### Calculated volume per atom, band gap and density for crystals of space group P3m1 that contain arsenic

We calculated volume per atom, band gap and density for 9 crystals of space group P3m1 that contain arsenic with PBEsol+D3(BJ) in GPAW, and the results are collected in the table below. The average atomic mass needs no calculation of this kind, since the formula fixes it.

| crystal | volume per atom (Å³) | band gap (eV) | density (g/cm³) | mean atomic mass (u) |
|---|---|---|---|---|
| GaB2As3 | 16.074 | 0.0 | 5.44 | 52.68 |
| GaIn2As3 | 25.660 | 0.0 | 5.65 | 87.35 |
| AlIn2AsN2 | 16.362 | 0.0 | 6.08 | 59.93 |
| Ga3SbAsP | 23.288 | 0.0 | 5.19 | 72.80 |
| In3SbAsP | 28.174 | 0.0 | 5.62 | 95.35 |
| In3AsP2 | 25.433 | 0.3 | 5.24 | 80.22 |
| Al3SbAsP | 23.363 | 0.4 | 3.66 | 51.43 |
| AlGaSbAs | 24.972 | 0.4 | 4.88 | 73.35 |
| B3SbAsP | 13.920 | 0.4 | 5.17 | 43.35 |

For volume per atom, the range runs from 13.920 Å³ for B3SbAsP up to 28.174 Å³ for In3SbAsP. Sorting by mean atomic mass mostly sorts by volume per atom as well: crystals with a higher mean atomic mass generally show a larger volume per atom. AlIn2AsN2 goes against this: its mean atomic mass is higher than that of Al3SbAsP (59.93 u against 51.43 u), yet its volume per atom is smaller (16.362 Å³ against 23.363 Å³). Going down the group in the series B3SbAsP 13.920 Å³, Al3SbAsP 23.363 Å³, Ga3SbAsP 23.288 Å³, In3SbAsP 28.174 Å³, the volume per atom does not move in one direction all the way.